## Calculated longitudinal speed of sound, formation energy and maximum zone-centre phonon frequency without LO shift of crystals that contain indium

Calculated values of longitudinal speed of sound, formation energy and maximum zone-centre phonon frequency without LO shift are given for 8 crystals that contain indium. All calculations were carried out in the unnamed code at the r2SCAN level.

```
crystal     structure  longitudinal speed of sound (km/s)  formation energy (eV/atom)  max. phonon at Γ, no LO shift (cm⁻¹)
InBi      zinc blende                               2.887                     −0.0828                                 144.2
InSb      zinc blende                               3.632                     −0.2456                                 174.1
GaIn6Sb7           R3                               3.678                     −0.2386                                 197.6
InAs      zinc blende                               4.164                     −0.3947                                 210.0
Y3InN           Pm-3m                               5.598                     −1.1999                                 404.1
In3AsN2         I-4m2                               4.730                     −0.0180                                 485.7
LuIn3C3      P6_3/mmc                               5.313                      0.3476                                 618.7
ScIn3C3      P6_3/mmc                               5.859                      0.3887                                 644.8
```

Crystals with a higher longitudinal speed of sound tend to have a higher maximum zone-centre phonon frequency without LO shift as well. Against this tendency, the maximum zone-centre phonon frequency without LO shift of Y3InN (404.1 cm⁻¹) is lower than that of In3AsN2 (485.7 cm⁻¹), even though the longitudinal speed of sound of Y3InN (5.598 km/s) is higher than that of In3AsN2 (4.730 km/s).